## On the elastic constant C33, Debye temperature and longitudinal speed of sound of crystals that contain germanium

For 12 crystals that contain germanium, the elastic constant C33, Debye temperature and longitudinal speed of sound were computed with UPET 0.3.1 using PET-OMat-S. The values are collected in the table below.

```
crystal              C33 (GPa)  elastic Debye temperature (K)  longitudinal speed of sound (km/s)
GeSnC6 (P-42m)             491                          765.3                               8.395
Si5Ge5C2 (P3m1)            211                          438.8                               6.012
TaW2Si3Ge3 (I4mm)          413                          478.2                               5.833
HfTi5Ge4 (P4/m)            183                          448.4                               5.829
Si6Ge7Sn (R3)              147                          394.1                               5.631
Fe2Co3Ge (P-3m1)           317                          424.6                               5.545
Zn3Ge3B2C2 (P-6m2)         115                          372.9                               5.191
Zn2Ru4GeSn (P4/mmm)        253                          361.1                               5.157
NiIrRuGe (P4mm)            295                          309.1                               4.858
Hf2CoCuGe2 (R3m)           232                          346.0                               4.763
GeO2 (R32)                 147                          279.2                               4.609
GeSn3C2 (P6_3mc)           133                          291.4                               4.442
```

Broadly speaking, Debye temperature and longitudinal speed of sound move together: the crystals whose Debye temperature is higher mostly show a higher longitudinal speed of sound. A comparison of TaW2Si3Ge3 with Si5Ge5C2 runs the other way. With 478.2 K against 438.8 K, the Debye temperature of TaW2Si3Ge3 is higher, while its longitudinal speed of sound, 5.833 km/s against 6.012 km/s, is lower.